# Calculated Grüneisen parameter and bulk modulus for crystals that contain palladium

The table lists Grüneisen parameter and bulk modulus for 12 crystals that contain palladium, calculated with PET-OMAD-S in UPET 0.3.1.

| crystal | Grüneisen parameter at 300 K | bulk modulus (GPa) |
|---|---|---|
| BaPd (Cmcm) | 1.360 | 33.26 |
| Pd3PtAs8 (R-3) | 1.587 | 124.11 |
| LiScPd2 (P4/mmm) | 1.710 | 102.90 |
| LiPd (CsCl type) | 1.745 | 82.21 |
| CaPd (CsCl type) | 1.747 | 59.66 |
| ZrPdSn (half-Heusler) | 1.785 | 123.13 |
| LiPd2Sn (Heusler) | 2.166 | 116.02 |
| AgPd (P4/mmm) | 2.197 | 147.69 |
| LuPd (CsCl type) | 2.283 | 101.19 |
| HfInPd2 (Heusler) | 2.567 | 150.54 |
| InPd3 (I4/mmm) | 2.698 | 160.78 |
| ScPd2Sn (Heusler) | 2.772 | 128.01 |

The highest bulk modulus in the table belongs to InPd3 (160.78 GPa), the lowest to BaPd (33.26 GPa). The data show a tendency for a larger Grüneisen parameter to go with a higher bulk modulus. Compare LuPd (Grüneisen parameter 2.283, bulk modulus 101.19 GPa) with Pd3PtAs8 (Grüneisen parameter 1.587, bulk modulus 124.11 GPa). Here the crystal with the larger Grüneisen parameter has the lower bulk modulus.